We calculated the densities of states at the Fermi level of 7 crystals of space group Pmmm with PBEsol in GPAW 26.7.0 and list the results below. The calculations rest on structures relaxed earlier with PBE. The mean atomic mass requires no calculation, since the formula alone fixes it.

| crystal | mean atomic mass (u) | DOS at the Fermi level (states/eV per atom) |
|---|---|---|
| Li2In3Sn2Pb | 100 | 0.45 |
| GaNi2Cu2Ag3 | 80 | 0.31 |
| TaInB4 | 57 | 0.25 |
| GaCu2Ag3Pd2 | 92 | 0.22 |
| TaGaB4 | 49 | 0.22 |
| TaAlB4 | 42 | 0.21 |
| TaZnB4 | 48 | 0.18 |

Crystals with a higher density of states at the Fermi level tend to have a higher mean atomic mass as well. One departure from this trend concerns TaInB4 and GaCu2Ag3Pd2. Although the density of states at the Fermi level of TaInB4 is higher (0.25 states/eV per atom versus 0.22 states/eV per atom), its mean atomic mass is lower (57 u versus 92 u).